**Table of calculated defect formation energy and maximum gap near the Fermi level: phosphorus vacancies**

We calculate the defect formation energy and maximum gap near the Fermi level of 12 phosphorus vacancies with PBE, using Quantum ESPRESSO 7.5, and collect the values in the table below.

```
crystal      crystal structure                                                               defect  defect formation energy (eV)  max. gap near the Fermi level (eV)
AlGaIn2P4                  R3m                  P vacancy (next to 1 Ga and 3 In), cell of 31 atoms                         2.234                                0.34
Al2AsP                      Pm                            P vacancy (site 1 of 3), cell of 23 atoms                         4.025                                0.37
In3AsP2                   C222                            P vacancy (site 1 of 3), cell of 23 atoms                         2.257                                0.44
In2AsP                     R3m  P vacancy, +3% biaxial strain in the (0001) plane, cell of 27 atoms                         2.322                                0.61
GaInAsP                    R3m                                          P vacancy, cell of 27 atoms                         2.397                                0.70
Ga4InP5                   Imm2                  P vacancy (next to 2 Ga and 2 In), cell of 29 atoms                         2.499                                0.78
Ga3In2As2P3                 Cm                  P vacancy (next to 1 Ga and 3 In), cell of 29 atoms                         2.363                                0.82
Al4GaP5                    I-4                           P vacancy (next to 4 Al), cell of 29 atoms                         4.291                                0.94
Al3GaAsP3                 Pmm2                            P vacancy (site 3 of 3), cell of 31 atoms                         3.865                                0.99
Al5GaP6                     Cm                            P vacancy (site 5 of 6), cell of 35 atoms                         3.985                                0.99
K4HgP2                    R-3m                                          P vacancy, cell of 27 atoms                         2.008                                1.04
MgMo2P2O10                  P1                            P vacancy (site 1 of 2), cell of 29 atoms                         1.730                                1.91
```

- Of all entries, the P vacancy in MgMo2P2O10 reaches the largest maximum gap near the Fermi level (1.91 eV), while the P vacancy in AlGaIn2P4 shows the smallest (0.34 eV).
- In this table, the defect formation energy and the maximum gap near the Fermi level show no clear relation.
- Among the 6 crystals that contain indium, the mean maximum gap near the Fermi level is 0.61 eV, against 1.04 eV for all other entries.

Each defect is neutral, and its energy is given for exchange of atoms with the pure elements.